## Electron affinity, band gap and ionisation energy across films with (110) faces

For 11 films with (110) faces, the electron affinity, band gap and ionisation energy given below were calculated at the PBE+D3(BJ) level using CP2K. All calculations start from geometries previously relaxed with PBE.

| crystal | crystal structure | film | electron affinity (eV) | band gap (eV) | ionisation energy (eV) |
|---|---|---|---|---|---|
| CsH(110) | CsCl type | 10.9 Å | 0.58 | 2.208 | 2.8 |
| SrCa2F6(110) | Immm | 13.0 Å | 1.26 | 6.572 | 7.8 |
| Ba2S3(110) | I4_1md | 6.5 Å | 2.32 | 1.685 | 4.0 |
| SiO2(110) | C222_1 | 4.4 Å | 2.69 | 5.781 | 8.5 |
| Al3PN2(110) | Cmc2_1 | 10.1 Å | 3.58 | 2.204 | 5.8 |
| CsKSnCl6(110) | F-43m | 3.7 Å | 4.18 | 2.896 | 7.1 |
| GaN(110) | zinc blende | 6.4 Å | 4.23 | 1.500 | 5.7 |
| GaAs(110) | zinc blende | 18.3 Å | 4.24 | 0.603 | 4.8 |
| Ga5Sb3As2(110) | – | 11 Å, As at the surface | 4.27 | 0.355 | 4.6 |
| TlAs(110) | – | 9 Å, As at the surface | 4.39 | 0.276 | 4.7 |
| Cs2PbCl6(110) | Fm-3m | 7.7 Å | 5.57 | 1.753 | 7.3 |

The band gap ranges from 0.276 eV for TlAs(110) to 6.572 eV for SrCa2F6(110). A larger band gap is, for the most part, accompanied by a smaller electron affinity. The tendency does not hold for CsKSnCl6(110) and Ba2S3(110). Although CsKSnCl6(110) has a larger band gap (2.896 eV, against 1.685 eV for Ba2S3(110)), its electron affinity of 4.18 eV is larger than the 2.32 eV of Ba2S3(110). Although their band gap is almost equal, at 2.208 eV for CsH(110) and 2.204 eV for Al3PN2(110), the two differ markedly in electron affinity: 0.58 eV against 3.58 eV.